For 14 crystals that contain sulfur, the table reports the band gaps as calculated with r2SCAN in GPAW. A separate method, PBE, supplies the relaxed crystal structures used here. The calculations do not produce the mean atomic mass. The formula alone determines it.

| crystal | mean atomic mass (u) | band gap (eV) |
|---|---|---|
| K8SeS3 (Pm-3m) | 40.66 | 2.628 |
| Al2CuAgS4 (I-4) | 44.20 | 2.043 |
| ZnCdSeS (I2_12_12_1) | 72.21 | 1.493 |
| MoSO (half-Heusler) | 48.00 | 0.868 |
| ZrTiS4 (Pc) | 44.56 | 0.791 |
| FeS2 (Pa-3) | 39.99 | 0.708 |
| CuBS2 (R3m) | 34.62 | 0.378 |
| Ca3GeS (Pm-3m) | 44.98 | 0.353 |
| InBSF4 (F-43m) | 33.38 | 0.000 |
| V2S5 (I4/mmm) | 37.45 | 0.000 |
| ZrWS2 (Pmm2) | 84.80 | 0.000 |
| CoCu2SnS4 (I-42m) | 54.12 | 0.000 |
| KNiS2 (C2/c) | 40.48 | 0.000 |
| CuS (P4_2/mmc) | 47.80 | 0.000 |

The mean atomic mass hardly differs between Al2CuAgS4 and ZrTiS4, at 44.20 u and 44.56 u, while the band gap differs clearly, at 2.043 eV and 0.791 eV. Knowing the mean atomic mass of a crystal here says little about its band gap.